We calculate the volume per atom and Debye temperature of 10 crystals that contain oxygen with PBE in the unnamed plane-wave code and collect the values in the table below.

| crystal | volume per atom (Å³) | elastic Debye temperature (K) |
|---|---|---|
| CrHO2 (Pnma) | 8.30 | 728.86 |
| Mg4Zn3O7 (C2/m) | 9.85 | 657.72 |
| MgCo2O4 (spinel) | 9.72 | 594.80 |
| K2IrMoO6 (P4/mmm) | 12.27 | 570.99 |
| ScNbO4 (C2/c) | 11.26 | 464.87 |
| GaIn2BiO6 (R3) | 13.10 | 370.19 |
| NaLiH4Cl2O2 (Cmcm) | 13.14 | 361.95 |
| Ba2LaSbO6 (C2/m) | 16.51 | 316.87 |
| Na3LiO2 (Ibam) | 15.24 | 310.41 |
| TiSnPb2O6 (P4mm) | 13.85 | 287.26 |

The volume per atom ranges from 8.30 Å³ for CrHO2 to 16.51 Å³ for Ba2LaSbO6. A higher Debye temperature tends to go with a smaller volume per atom. Ba2LaSbO6 and TiSnPb2O6 go against this tendency: Ba2LaSbO6 has the higher Debye temperature (316.87 K against 287.26 K), yet its volume per atom is larger (16.51 Å³ against 13.85 Å³). Calculations of this kind do not show whether all of these crystals can be made, and some of them exist only on paper.